# Effective hole mass and volume per atom of crystals of three elements

The table below has 6 crystals of three elements in it. The columns are effective hole mass and volume per atom. None of it is measured. It all comes from r2SCAN runs in VASP.

\begin{tabular}{lrr}
\hline
crystal & hole mass (mₑ) & volume per atom (Å³) \\
\hline
LuTaO4 (Cmmm) & 2.181 & 12.6 \\
Al3SbAs2 (C222\_1) & 0.244 & 24.9 \\
Sc4InN5 (I4/m) & 0.452 & 11.7 \\
HfCdO3 (C2/m) & 1.569 & 13.6 \\
ZrTi3O8 (Pmmm) & 2.197 & 11.1 \\
TlPbBr3 (R-3c) & 0.333 & 38.0 \\
\hline
\end{tabular}

The volume per atom and the effective hole mass mostly pull in opposite directions. The crystals with the larger volume per atom tend to have the smaller effective hole mass. Here's an exception. The volume per atom of LuTaO4, 12.6 Å³, is larger than the 11.7 Å³ of Sc4InN5. Even so, the effective hole mass of LuTaO4 is larger: 2.181 mₑ, where Sc4InN5 has 0.452 mₑ. Mean volume per atom: 12.4 Å³ for the 3 crystals that contain oxygen, 24.9 Å³ for the others. Which crystal has the largest volume per atom? That's TlPbBr3, at 38.0 Å³. The smallest belongs to ZrTi3O8, at 11.1 Å³.